## Calculated surface energy and mean nearest-neighbour distance of films with (100) faces

Calculated values of surface energy and mean nearest-neighbour distance are given below for 9 films with (100) faces. All calculations were performed with PBE in GPAW.

| crystal | crystal structure | film | surface energy (J/m²) | mean nearest-neighbour distance (Å) |
|---|---|---|---|---|
| SrBr2(100) | Pnma | 5.8 Å | 0.1 | 3.078 |
| Nb2As3P(100) | C2/m | 9.2 Å | 0.9 | 2.637 |
| Al2Ru(100) | I4/mmm | 4.7 Å | 2.5 | 2.586 |
| ScVGe2(100) | Pmn2_1 | 5.6 Å | 1.2 | 2.571 |
| YTeF(100) | P4/nmm | 12.2 Å | 0.4 | 2.545 |
| TiSi2(100) | Cmcm | 8.9 Å | 2.0 | 2.485 |
| Al2CoNi(100) | P2_1 | 4.6 Å | 1.8 | 2.372 |
| PdSeS(100) | Pca2_1 | 5.8 Å | 0.2 | 2.285 |
| Ti4CS(100) | I-4m2 | 8.9 Å | 1.1 | 2.135 |

Across the table, the surface energy shows no clear dependence on the mean nearest-neighbour distance. Although the mean nearest-neighbour distance is almost equal for Al2Ru(100) (2.586 Å) and ScVGe2(100) (2.571 Å), the surface energy differs clearly, at 2.5 J/m² against 1.2 J/m².